**Minimum direct gaps of crystals of space group F-43m**

I run HSE06 calculations in the unnamed code for 13 crystals of space group F-43m, and the table shows the resulting minimum direct gaps. Before these calculations, PBEsol serves to relax the crystal structures. Unlike the other columns, the mean atomic mass follows directly from the formula.

```
crystal,minimum direct gap (eV),mean atomic mass (u)
Ga2SbAs,0.2,84
LiAlCo4Se8,1.7,64
PtTeS,1.4,118
SnSiO4,4.9,35
TiMnRhGe,1.5,70
HfGeO4,6.1,53
NbMnAlCo,1.2,58
TiSiO4,6.1,23
TiGeO4,6.2,31
Ga2AsP,1.9,61
GeSnO4,3.9,43
LiScCo4Se8,1.8,66
ZrSiO4,6.4,31
```

ZrSiO4 has the largest minimum direct gap in the table, 6.4 eV, and Ga2SbAs the smallest, 0.2 eV. The minimum direct gap and the mean atomic mass mostly run against each other. A larger minimum direct gap usually comes with a lower mean atomic mass.

LiScCo4Se8 and NbMnAlCo go against this: LiScCo4Se8 has the larger minimum direct gap (1.8 eV against 1.2 eV), yet its mean atomic mass is higher, 66 u against 58 u. Averaged over the crystals that contain oxygen, 6 in all, the minimum direct gap is 5.6 eV. For the rest it is 1.4 eV. This kind of calculation leaves open whether each of these crystals can be made, and a few of them exist only on paper.